## Electron affinity, minimum direct gap and ionisation energy of films with (110) faces that contain arsenic

The table lists the electron affinity, minimum direct gap and ionisation energy of 13 films with (110) faces that contain arsenic, calculated with r2SCAN in VASP. The calculations start from structures that had already been relaxed with PBEsol.

<table>
<tr><th>crystal</th><th>crystal structure</th><th>film</th><th>electron affinity (eV)</th><th>minimum direct gap (eV)</th><th>ionisation energy (eV)</th></tr>
<tr><td>In5Sb2As3(110)</td><td>–</td><td>11 Å, Sb at the surface</td><td>3.95</td><td>0.76</td><td>4.664</td></tr>
<tr><td>In3SbAs2(110)</td><td>–</td><td>13 Å, Sb at the surface</td><td>4.03</td><td>0.66</td><td>4.684</td></tr>
<tr><td>Be5Sn5Sb6As4(110)</td><td>–</td><td>11 Å, As at the surface</td><td>4.66</td><td>0.43</td><td>4.830</td></tr>
<tr><td>In2SbAs(110)</td><td>–</td><td>9 Å, As at the surface</td><td>4.02</td><td>0.90</td><td>4.918</td></tr>
<tr><td>ZnSnSbAs(110)</td><td>–</td><td>9 Å, As at the surface</td><td>4.48</td><td>0.86</td><td>4.930</td></tr>
<tr><td>InAs(110)</td><td>zinc blende</td><td>12.9 Å</td><td>4.20</td><td>0.91</td><td>5.106</td></tr>
<tr><td>GaAs(110)</td><td>zinc blende</td><td>22.0 Å</td><td>4.00</td><td>1.14</td><td>5.136</td></tr>
<tr><td>LiAsSe2(110)</td><td>C2/m</td><td>16.3 Å</td><td>4.83</td><td>0.31</td><td>5.137</td></tr>
<tr><td>CdGeAs2(110)</td><td>I-42d</td><td>8.4 Å</td><td>4.44</td><td>0.98</td><td>5.175</td></tr>
<tr><td>Sb2AsS2(110)</td><td>C2/m</td><td>7.3 Å</td><td>4.14</td><td>1.46</td><td>5.391</td></tr>
<tr><td>MgSiAs2(110)</td><td>I-42d</td><td>4.2 Å</td><td>4.23</td><td>1.47</td><td>5.585</td></tr>
<tr><td>AlAs(110)</td><td>–</td><td>8 Å, As at the surface</td><td>4.24</td><td>1.98</td><td>5.670</td></tr>
<tr><td>Al2AsP(110)</td><td>–</td><td>8 Å, P at the surface</td><td>4.28</td><td>1.99</td><td>5.807</td></tr>
</table>

Of the crystals in the table, Al2AsP(110) has the highest ionisation energy at 5.807 eV, and In5Sb2As3(110) has the lowest, at 4.664 eV. There is a tendency for a higher ionisation energy to go with a larger minimum direct gap. The trend does not hold everywhere. Compared with In2SbAs(110), LiAsSe2(110) has a higher ionisation energy (5.137 eV against 4.918 eV), but its minimum direct gap is smaller (0.31 eV against 0.90 eV). Grouping the table shows a mean ionisation energy of 4.903 eV among the 6 crystals that contain antimony and of 5.374 eV among the remainder.